Below are calculated values for 14 nitrogen-doped crystals. The table gives the maximum gap near the Fermi level and substitution energy, computed with PBEsol in SIESTA.

```
crystal     crystal structure                     defect  max. gap near the Fermi level (eV)  substitution energy (eV)
Al2O3                     R3m  N-doped, cell of 35 atoms                                3.01                      5.38
Mg2SiO4                 P-3m1  N-doped, cell of 42 atoms                                3.20                      5.16
ZnCd2Te2Se               P3m1  N-doped, cell of 24 atoms                                0.36                      2.71
ScIn2Cu3O6               C2/m  N-doped, cell of 36 atoms                                1.18                      3.84
La2TaNbO8                  C2  N-doped, cell of 24 atoms                                2.65                      4.88
Au2O3                    Fdd2  N-doped, cell of 30 atoms                                0.76                      2.64
Na3SbO3                 I-43m  N-doped, cell of 28 atoms                                2.09                      4.62
MgZnCdO3                 P3m1  N-doped, cell of 24 atoms                                0.58                      4.24
WPbO4                  I4_1/a  N-doped, cell of 24 atoms                                2.53                      4.60
Ba2ZnMoO6               Fm-3m  N-doped, cell of 40 atoms                                1.63                      4.70
Y2TaNbO8                   C2  N-doped, cell of 24 atoms                                2.35                      5.11
HfTiO4                 P2_1/m  N-doped, cell of 48 atoms                                1.60                      4.82
TaNbO5                   P2/m  N-doped, cell of 28 atoms                                1.18                      4.59
SiC                  wurtzite  N-doped, cell of 36 atoms                                2.25                     -0.16
```

Crystals with a higher substitution energy mostly have a larger maximum gap near the Fermi level as well. N-doped TaNbO5 and N-doped SiC break the tendency. With 4.59 eV, N-doped TaNbO5 has a higher substitution energy than N-doped SiC, which has -0.16 eV. Yet the maximum gap near the Fermi level of N-doped TaNbO5, 1.18 eV, is smaller than that of N-doped SiC, 2.25 eV. Likewise, N-doped HfTiO4 and N-doped WPbO4 run against the tendency. For N-doped HfTiO4, the substitution energy is 4.82 eV and the maximum gap near the Fermi level is 1.60 eV. For N-doped WPbO4, the values are 4.60 eV and 2.53 eV. So N-doped HfTiO4 has the higher substitution energy but the smaller maximum gap near the Fermi level.